Table of formation energies for crystals that contain antimony

This table gathers calculated formation energies for 14 crystals that contain antimony. The calculations were done in Quantum ESPRESSO 7.5 with PBEsol. Note for the mean atomic mass: it comes from the formula alone, not from the calculations.

| crystal | mean atomic mass (u) | formation energy (eV/atom) |
|---|---|---|
| VSbSe4 (Imma) | 81 | -0.4195 |
| Al2Ga2SbP3 (P3m1) | 51 | -0.3131 |
| NiSb2 (Pnnm) | 101 | -0.2216 |
| GaIn4Sb4P (Cm) | 105 | -0.0954 |
| AlGa4In2Sb7 (Imm2) | 99 | -0.0902 |
| In7Sb4P3 (R3m) | 99 | -0.0733 |
| In4Sb3P (Cm) | 107 | -0.0664 |
| Cu2Sb (P4/nmm) | 83 | 0.0070 |
| GaB3SbP3 (R3m) | 40 | 0.0143 |
| Au10SbAs (R32) | 181 | 0.0582 |
| Cu3Sb (Pmmn) | 78 | 0.0715 |
| In4SbAsN2 (Pmm2) | 85 | 0.1705 |
| Ru3Sb (Pmmn) | 106 | 0.1747 |
| In2BSb2As (Imm2) | 93 | 0.2109 |

In2BSb2As has the highest formation energy here, 0.2109 eV/atom, while VSbSe4 has the lowest formation energy, -0.4195 eV/atom. The mean atomic mass does not follow the formation energy in any obvious direction for this set. Taking only the 3 crystals that contain arsenic, we get a mean formation energy of 0.1465 eV/atom. The other crystals give -0.0920 eV/atom.